We calculated the substitution energy and distance to the site's neighbours of 14 point defects in crystals that contain strontium with r2SCAN in VASP 6.6.1. The table collects the results.

\begin{tabular}{lrrrr}
\hline
crystal & crystal structure & defect & substitution energy (eV) & mean distance to neighbours (Å) \\
\hline
Ba3SrH6Se12N2 & P-6 & S-doped, cell of 24 atoms & -0.265 & 1.647 \\
Sr3V2O8 & R-3m & Mo-doped, cell of 26 atoms & 3.296 & 1.816 \\
BaSr2Ti3O9 & P-3m1 & Nb-doped, cell of 30 atoms & 1.239 & 1.990 \\
Ba2SrSn3O9 & P-3m1 & N-doped, cell of 30 atoms & 5.073 & 2.097 \\
Sr2SnO4 & Cmce & Bi-doped, cell of 28 atoms & 3.417 & 2.200 \\
Sr2PdO3 & Immm & F-doped, cell of 30 atoms & -1.180 & 2.254 \\
SrCuP & P6\_3/mmc & Se-doped, cell of 24 atoms & -0.189 & 2.565 \\
Sr3AlO4F & I4/mcm & La-doped, cell of 36 atoms & 1.894 & 2.815 \\
SrAgAs & P6\_3/mmc & Pb-doped, cell of 24 atoms & 1.638 & 2.846 \\
SrMg2Sb2 & P-3m1 & Cd-doped, cell of 30 atoms & 0.682 & 2.914 \\
SrCd2AsP & P4mm & Au-doped, cell of 30 atoms & 0.547 & 3.078 \\
SrAg4Sb2 & R-3m & Bi-doped, cell of 28 atoms & 0.439 & 3.144 \\
SrPt2 & cubic Laves & Ta-doped, cell of 24 atoms & 3.544 & 3.258 \\
SrAg2Ge2 & I4/mmm & Ba-doped, cell of 25 atoms & 0.066 & 3.479 \\
\hline
\end{tabular}

The distance to the site's neighbours and the substitution energy show no clear relation in this table. Of all entries, N-doped Ba2SrSn3O9 has the highest substitution energy and F-doped Sr2PdO3 the lowest substitution energy, with 5.073 eV and -1.180 eV.